## Crystals that contain calcium: shear modulus, minimum optical phonon frequency and elastic constant C11

Below you will find 12 crystals that contain calcium with their shear modulus, minimum optical phonon frequency and elastic constant C11, all of them computed with PET-MAD-S 1.6 in UPET.

| crystal | structure | shear modulus (GPa) | min. optical phonon at Γ (cm⁻¹) | C11 (GPa) |
|---|---|---|---|---|
| CaBe2N2 | P-3m1 | 143 | 261.21 | 307 |
| SrCaPt10 | P6/mmm | 75 | 53.12 | 240 |
| Ca2PbF6 | P-3m1 | 33 | 69.53 | 118 |
| CaAg4SbP | R3m | 14 | 47.79 | 115 |
| CaPbF4 | P4/mmm | 30 | 98.96 | 113 |
| Ca3Ag3SbP2 | P-6 | 37 | 64.69 | 108 |
| CaZrAg2Pb2 | P-62m | 25 | 27.08 | 93 |
| Ca2PCl | P3m1 | 10 | 99.25 | 69 |
| CaWSe4 | I4_1/a | 14 | 41.00 | 66 |
| Ca2AsCl | P3m1 | 10 | 90.40 | 62 |
| Ca3Al | Fm-3m | 14 | 122.55 | 37 |
| NaCaLaBr6 | P312 | 11 | 40.43 | 36 |

Comparing the minimum optical phonon frequency with the elastic constant C11, there is no clear relation between them for this set of crystals.